Crystals that contain niobium: Young's modulus, elastic constant C11, formation energy and volume per atom

The table below lists the Young's modulus, elastic constant C11, formation energy and volume per atom of 10 crystals that contain niobium, calculated with PET-MAD-S 1.6 in UPET.

<table>
<tr><th>crystal</th><th>structure</th><th>Young's modulus (GPa)</th><th>C11 (GPa)</th><th>formation energy (eV/atom)</th><th>volume per atom (Å³)</th></tr>
<tr><td>NbAgRu2</td><td>Heusler</td><td>163.60</td><td>249</td><td>0.0924</td><td>15.1</td></tr>
<tr><td>NbCuPtRu</td><td>P4mm</td><td>127.31</td><td>264</td><td>-0.3529</td><td>14.7</td></tr>
<tr><td>NbW3CN3</td><td>P3m1</td><td>359.89</td><td>478</td><td>-0.4198</td><td>10.5</td></tr>
<tr><td>NbIr3</td><td>Cu3Au type</td><td>479.08</td><td>475</td><td>-0.6657</td><td>14.8</td></tr>
<tr><td>Nb2V2CN3</td><td>P3m1</td><td>499.62</td><td>521</td><td>-0.9714</td><td>9.9</td></tr>
<tr><td>HfNb4C2N3</td><td>R-3m</td><td>315.52</td><td>411</td><td>-1.0599</td><td>11.2</td></tr>
<tr><td>TaNbP2</td><td>P-6m2</td><td>279.84</td><td>261</td><td>-1.0683</td><td>15.8</td></tr>
<tr><td>TiNbN2</td><td>P4/nmm</td><td>322.25</td><td>435</td><td>-1.5773</td><td>10.2</td></tr>
<tr><td>Hf2TaNbN4</td><td>P3m1</td><td>436.33</td><td>493</td><td>-1.6099</td><td>11.0</td></tr>
<tr><td>ZrHf2NbN4</td><td>P-6m2</td><td>424.94</td><td>480</td><td>-1.7952</td><td>11.4</td></tr>
</table>

As a tendency, a higher elastic constant C11 went with a higher Young's modulus in this table. ZrHf2NbN4 and NbIr3 went against the tendency. The elastic constant C11 was higher for ZrHf2NbN4 (480 GPa) than for NbIr3 (475 GPa), while the Young's modulus of ZrHf2NbN4 (424.94 GPa) was lower than that of NbIr3 (479.08 GPa). The mean elastic constant C11 was 470 GPa among the 6 crystals that contain nitrogen and 312 GPa among the rest. NbCuPtRu and TaNbP2 had nearly the same elastic constant C11 (264 GPa and 261 GPa) but clearly different Young's moduli (127.31 GPa and 279.84 GPa). The elastic constant C11 ranged from 249 GPa for NbAgRu2 to 521 GPa for Nb2V2CN3.